Results for crystals that contain oxygen: volume per atom and minimum direct gap

Each of the 10 crystals that contain oxygen in the table was calculated with LDA in VASP, and the rows give the resulting volume per atom and minimum direct gap.

```
crystal	structure	volume per atom (Å³)	minimum direct gap (eV)
ScAgO2	P3m1	14.392	0.606
YInCdO4	R3m	14.619	1.080
ZnIn2O4	spinel	12.349	1.393
LiTaNbAgO6	R3	11.068	1.946
NaNbO3	Pnma	11.325	2.196
LaMgScO4	I4mm	11.743	2.841
HfSiN2O	Cc	14.794	3.634
ZrHfSi2O8	C222	11.097	3.695
CaGeH2O4	I-42d	9.857	4.216
TiSi3O8	C2	16.782	4.579
```

The largest minimum direct gap in this set belongs to TiSi3O8 (4.579 eV) and the smallest to ScAgO2 (0.606 eV). Sorting by volume per atom does not put the minimum direct gap values into any recognisable order.

Measured volumes are usually slightly larger than those from LDA, and measured densities correspondingly slightly lower.